### Computed density of states near the Fermi level and substitution energy across point defects in crystals that contain nitrogen

The following table gathers 12 point defects in crystals that contain nitrogen, together with their density of states near the Fermi level and substitution energy as calculated at the PBEsol level in Quantum ESPRESSO.

| crystal | crystal structure | defect | DOS within 0.4 eV of the Fermi level (states/eV per atom) | substitution energy (eV) |
|---|---|---|---|---|
| Zr3CN | R3c | Se-doped, cell of 30 atoms | 0.59 | 2.41 |
| W2MoN3 | P-6m2 | S-doped, cell of 24 atoms | 0.53 | 2.26 |
| TiMoN2 | P6_3/mmc | Nb-doped, cell of 32 atoms | 0.41 | -1.35 |
| TiMoN | P3m1 | C-doped, cell of 27 atoms | 0.41 | 1.21 |
| WMoN2 | P6_3/mmc | O-doped, cell of 32 atoms | 0.40 | 0.02 |
| Cu2NF | P-4m2 | C-doped, cell of 32 atoms | 0.34 | 1.37 |
| ZrN | rock salt | H-doped, cell of 32 atoms | 0.32 | 2.73 |
| Zr3CN2 | P-3m1 | Ta-doped, cell of 24 atoms | 0.32 | 1.04 |
| Y4TaN5 | I4 | As-doped, cell of 40 atoms | 0.23 | 3.56 |
| AlGa2AsN2 | P3m1 | O-doped, cell of 24 atoms | 0.19 | -1.23 |
| Ta2NbN3 | P3 | W-doped, cell of 36 atoms | 0.16 | 1.82 |
| TaN | P-62m | O-doped, cell of 36 atoms | 0.15 | -0.47 |

The substitution energy ranges from -1.35 eV for Nb-doped TiMoN2 up to 3.56 eV for As-doped Y4TaN5. Knowing the density of states near the Fermi level of a crystal here tells you little about its substitution energy, since the two show no clear connection.